Worked example with films that contain silicon: work function and density of states near the Fermi level

Here we look at 6 films that contain silicon. For each one, the table gives the work function and density of states near the Fermi level as calculated with WC using SIESTA. For the geometry, the structures were taken as relaxed earlier with PBEsol.

| crystal | crystal structure | film | work function (eV) | DOS within 0.2 eV of the Fermi level (states/eV per atom) |
|---|---|---|---|---|
| TiSi(001) | Pnma | 5.0 Å | 4.113 | 1.2 |
| CoSi2(111) | fluorite | 12.3 Å | 4.982 | 0.5 |
| Ta3Pt2Si3Ge(001) | – | 13 Å, Pt at the surface | 4.761 | 0.5 |
| TiSi2(100) | Fddd | 4.8 Å | 3.688 | 0.6 |
| TiNbSi2(010) | Cmmm | 6.7 Å | 3.627 | 0.8 |
| NiPtSi2(110) | P4mm | 6.9 Å | 4.936 | 0.3 |

As a general pattern, the density of states near the Fermi level tends to be lower where the work function is larger. Some crystals may not follow it. Looking closely, TiSi(001) and TiSi2(100) do not fit the pattern. The work function is 4.113 eV for TiSi(001) and 3.688 eV for TiSi2(100), while the density of states near the Fermi level is 1.2 states/eV per atom for TiSi(001) and 0.6 states/eV per atom for TiSi2(100), so the density of states near the Fermi level of TiSi(001) is higher. Looking down the column, TiSi(001) has the highest density of states near the Fermi level in the table (1.2 states/eV per atom), while NiPtSi2(110) has the lowest (0.3 states/eV per atom). Here is another way to group the data. Taking only the 3 crystals that contain titanium, the mean density of states near the Fermi level is 0.9 states/eV per atom. All the others give 0.4 states/eV per atom.